**Results: ionisation energy, electron affinity and minimum direct gap of sheets that contain sulfur**

The table below lists the ionisation energy, electron affinity and minimum direct gap of 8 sheets that contain sulfur, as calculated with PBEsol in GPAW. All structures were relaxed beforehand with r2SCAN+D3(BJ), and these geometries were kept for the present calculations.

```
crystal,form,ionisation energy (eV),electron affinity (eV),minimum direct gap (eV)
TiSn2S6,2 layers,6.4,5.94,0.883
HfTiS4,2 layers,6.1,5.78,0.324
Hf2SnS6,2 layers,6.6,5.61,1.475
Hf3SeS5,single layer,6.2,5.12,1.679
HfS3,3 layers,5.9,4.93,1.004
InS,2 layers,6.1,4.76,1.372
Pt2SnSe4S2,single layer,6.0,4.26,1.781
WMoSe3S,2 layers,4.9,3.77,1.544
```

When the crystals are compared in pairs, the one with the larger electron affinity usually also has the higher ionisation energy. A counterexample is HfTiS4, whose electron affinity (5.78 eV) is larger than that of Hf3SeS5 (5.12 eV) but whose ionisation energy (6.1 eV) is lower than the value for Hf3SeS5 (6.2 eV).

The ionisation energies range from 4.9 eV for WMoSe3S to 6.6 eV for Hf2SnS6. A mean ionisation energy of 5.7 eV is obtained for the 3 crystals that contain selenium, compared with 6.2 eV for the others.